Work function, surface energy, mean nearest-neighbour distance and density of states near the Fermi level across films that contain nickel

Using SIESTA with AM05, the work function, surface energy, mean nearest-neighbour distance and density of states near the Fermi level were calculated for 11 films that contain nickel, and the results are collected below.

| crystal | crystal structure | film | work function (eV) | surface energy (J/m²) | mean nearest-neighbour distance (Å) | DOS within 0.2 eV of the Fermi level (states/eV per atom) |
|---|---|---|---|---|---|---|
| NiSi(110) | P2_13 | 9.6 Å | 4.648 | 1.4 | 2.300 | 0.41 |
| NiCu3(111) | Cu3Au type | 8.2 Å | 4.810 | 2.2 | 2.460 | 0.51 |
| NiCuSb2(10-10) | P-3m1 | 7.0 Å | 4.533 | 0.9 | 2.509 | 0.57 |
| NiCu2Sn(010) | P2_1/m | 4.3 Å | 4.445 | 1.4 | 2.512 | 0.65 |
| InNi2Sb(100) | Pmn2_1 | 3.8 Å | 4.111 | 1.2 | 2.487 | 0.75 |
| LaNi2Ge2(100) | I4/mmm | 4.2 Å | 3.652 | 1.5 | 2.410 | 0.85 |
| FeNi(110) | P4/mmm | 8.7 Å | 4.336 | 3.0 | 2.434 | 0.88 |
| MnCoNiPd(110) | Pmm2 | 8.6 Å | 4.630 | 2.1 | 2.430 | 0.99 |
| Y2AlNi2(100) | Immm | 4.1 Å | 2.902 | 1.6 | 2.491 | 1.05 |
| NiRu2(11-20) | P-3m1 | 6.6 Å | 4.128 | 3.1 | 2.476 | 1.42 |
| NiRu(110) | P4/mmm | 10.9 Å | 4.668 | 3.1 | 2.500 | 1.58 |

Of all entries, the density of states near the Fermi level is highest for NiRu(110), at 1.58 states/eV per atom, and lowest for NiSi(110), at 0.41 states/eV per atom. In general, the density of states near the Fermi level is higher where the surface energy is higher, although the trend is not strict. The tendency does not hold for NiCu3(111) compared with InNi2Sb(100). Although the surface energy of NiCu3(111) is higher, 2.2 J/m² as opposed to 1.2 J/m², its density of states near the Fermi level of 0.51 states/eV per atom is lower than the 0.75 states/eV per atom of InNi2Sb(100). A mean density of states near the Fermi level of 0.58 states/eV per atom is found for the 3 entries that contain copper, as against 0.99 states/eV per atom for the others.